Calculated work function and density of states near the Fermi level of single layers

The table lists the work function and density of states near the Fermi level of 9 single layers, calculated with vdW-DF-cx in VASP 6.6.1. Relaxation of the structures was done separately, with PBE+D3(BJ).

| crystal | work function (eV) | DOS within 0.2 eV of the Fermi level (states/eV per atom) |
|---|---|---|
| ZrSnSe4 | 5.923 | 0.206 |
| TiSnSe4 | 5.819 | 0.210 |
| YCI | 4.497 | 0.280 |
| HfTe2 | 4.822 | 0.296 |
| NbWSe4 | 5.456 | 0.604 |
| VSe2 | 5.112 | 0.640 |
| NbWTe4 | 5.055 | 0.676 |
| NbS2 | 6.159 | 0.851 |
| NbSe2 | 5.633 | 0.889 |

The highest density of states near the Fermi level in the table belongs to NbSe2, 0.889 states/eV per atom, the lowest to ZrSnSe4, 0.206 states/eV per atom. The density of states near the Fermi level does not follow the work function in any clear way here. The mean density of states near the Fermi level is 0.755 states/eV per atom among the 4 crystals that contain niobium and 0.326 states/eV per atom among the rest.